Band gap and effective electron mass of crystals that contain sulfur

In this table, 6 crystals that contain sulfur appear with their band gap and effective electron mass. None of the numbers were measured. All were calculated with PBEsol+D3(BJ) in PySCF 2.15.1. For the crystal structures, a prior relaxation with PBE+D3(BJ) was used.

```
crystal           band gap (eV)  electron mass (mₑ)
LiS2ClO2 (Imm2)            1.79                 2.1
Al4SeS3 (P3m1)             1.11                 0.5
SnS2 (CdI2 type)           1.03                 0.4
SnSeS (P3m1)               0.63                 0.3
As4Se3S3 (Cm)              0.74                 0.3
In4SeS3 (P3m1)             0.50                 0.1
```

Of all entries, LiS2ClO2 has the largest band gap (1.79 eV) and In4SeS3 the smallest (0.50 eV). As a tendency, band gap and effective electron mass rise together. Entries with a larger band gap generally show a larger effective electron mass.